## Crystals of space group Immm that contain nitrogen: lattice parameter b, Young's modulus and lattice parameter a

The table lists the lattice parameter b, Young's modulus and lattice parameter a of 12 crystals of space group Immm that contain nitrogen, calculated with PET-MAD-S 1.6 in UPET.

| crystal | b (Å) | Young's modulus (GPa) | a (Å) |
|---|---|---|---|
| ZrTi2N3 | 4.39 | 357.69 | 3.0842 |
| Y2Sc2InN5 | 4.71 | 296.23 | 3.3159 |
| Y2In3N5 | 4.81 | 238.34 | 3.3568 |
| Al2InN3 | 4.33 | 360.39 | 2.9843 |
| Hf2NbCN2 | 4.47 | 347.88 | 3.1969 |
| Y2AlN3 | 4.81 | 268.48 | 3.2473 |
| Sc3In2N5 | 4.57 | 309.75 | 3.2232 |
| Zr2NbCN2 | 4.53 | 351.95 | 3.2352 |
| Sc2GaN3 | 4.48 | 328.35 | 3.1113 |
| ScTi2N3 | 4.33 | 401.30 | 3.0451 |
| NbV2CN2 | 4.27 | 344.07 | 2.9838 |
| AlGa2N3 | 4.16 | 417.03 | 2.9359 |

AlGa2N3 has the highest Young's modulus in the table, 417.03 GPa. Y2In3N5 has the lowest Young's modulus, 238.34 GPa. Where the Young's modulus is higher, the lattice parameter b tends to be smaller.

The tendency does not hold for ZrTi2N3 against NbV2CN2. With a Young's modulus of 357.69 GPa against 344.07 GPa, ZrTi2N3 still has a lattice parameter b of 4.39 Å, which is larger than the 4.27 Å of NbV2CN2. Those that contain yttrium, 3 in all, average 267.68 GPa in Young's modulus. The remaining crystals average 357.60 GPa.